For 11 point defects in crystals that contain silver, we calculated outward shift of the neighbours, defect formation energy and maximum shift of a host atom with MACE-MPA-0 in MACE. The results are in the table.

```json
[
  {"crystal": "Li4CuAgBi2", "crystal structure": "R3m", "defect": "Li-on-Ag antisite, cell of 32 atoms", "mean outward shift of neighbours (Å)": 0.011, "defect formation energy (eV)": -0.65, "max. shift of a host atom (Å)": 0.09},
  {"crystal": "ZnAg3", "crystal structure": "P6_3/mmc", "defect": "Ag-on-Zn antisite, cell of 24 atoms", "mean outward shift of neighbours (Å)": 0.024, "defect formation energy (eV)": 0.04, "max. shift of a host atom (Å)": 0.03},
  {"crystal": "TaAgO3", "crystal structure": "R-3c", "defect": "Ag vacancy, cell of 39 atoms", "mean outward shift of neighbours (Å)": 0.049, "defect formation energy (eV)": 0.06, "max. shift of a host atom (Å)": 0.05},
  {"crystal": "Ni4CuAgSn2", "crystal structure": "R-3m", "defect": "Ni-on-Cu antisite, cell of 32 atoms", "mean outward shift of neighbours (Å)": 0.005, "defect formation energy (eV)": 0.09, "max. shift of a host atom (Å)": 0.02},
  {"crystal": "In2Ag4SnSb", "crystal structure": "Pmm2", "defect": "Sb-on-Sn antisite, cell of 32 atoms", "mean outward shift of neighbours (Å)": -0.014, "defect formation energy (eV)": 0.13, "max. shift of a host atom (Å)": 0.10},
  {"crystal": "Cu3AgBr4", "crystal structure": "P-42m", "defect": "Cu-on-Ag antisite, −2% biaxial strain in the (001) plane, cell of 32 atoms", "mean outward shift of neighbours (Å)": -0.202, "defect formation energy (eV)": 0.18, "max. shift of a host atom (Å)": 0.20},
  {"crystal": "Mg2In3Ag3", "crystal structure": "P-6m2", "defect": "Ag-on-Mg antisite (site 2 of 2), cell of 24 atoms", "mean outward shift of neighbours (Å)": -0.012, "defect formation energy (eV)": 0.38, "max. shift of a host atom (Å)": 0.06},
  {"crystal": "SrAg2Ge2", "crystal structure": "I4/mmm", "defect": "Ag vacancy, cell of 24 atoms", "mean outward shift of neighbours (Å)": -0.100, "defect formation energy (eV)": 0.72, "max. shift of a host atom (Å)": 0.10},
  {"crystal": "CrAgSe2", "crystal structure": "R3m", "defect": "Ag-on-Cr antisite, +1% biaxial strain in the (0001) plane, cell of 28 atoms", "mean outward shift of neighbours (Å)": 0.136, "defect formation energy (eV)": 1.60, "max. shift of a host atom (Å)": 0.20},
  {"crystal": "Al2CoAg", "crystal structure": "P4/mmm", "defect": "Al-on-Co antisite, −2.4% biaxial strain in the (001) plane, cell of 32 atoms", "mean outward shift of neighbours (Å)": 0.129, "defect formation energy (eV)": 1.75, "max. shift of a host atom (Å)": 0.13},
  {"crystal": "AgW3", "crystal structure": "P2/m", "defect": "W vacancy (site 2 of 2), cell of 23 atoms", "mean outward shift of neighbours (Å)": -0.039, "defect formation energy (eV)": 2.31, "max. shift of a host atom (Å)": 0.37}
]
```

In defect formation energy, the Li-on-Ag antisite in Li4CuAgBi2 sits at the bottom with -0.65 eV. The W vacancy in AgW3 sits at the top with 2.31 eV. Where the defect formation energy is higher, the maximum shift of a host atom is usually larger too. The trend fails for the Ni-on-Cu antisite in Ni4CuAgSn2 and the Li-on-Ag antisite in Li4CuAgBi2. The Ni-on-Cu antisite in Ni4CuAgSn2 has the higher defect formation energy of the two, 0.09 eV against -0.65 eV. Still, its maximum shift of a host atom is smaller, at 0.02 Å against 0.09 Å. Crystals that contain copper (3 of them) average -0.13 eV in defect formation energy, the rest 0.87 eV. We treat the defects as neutral. Atoms are exchanged with the pure elements.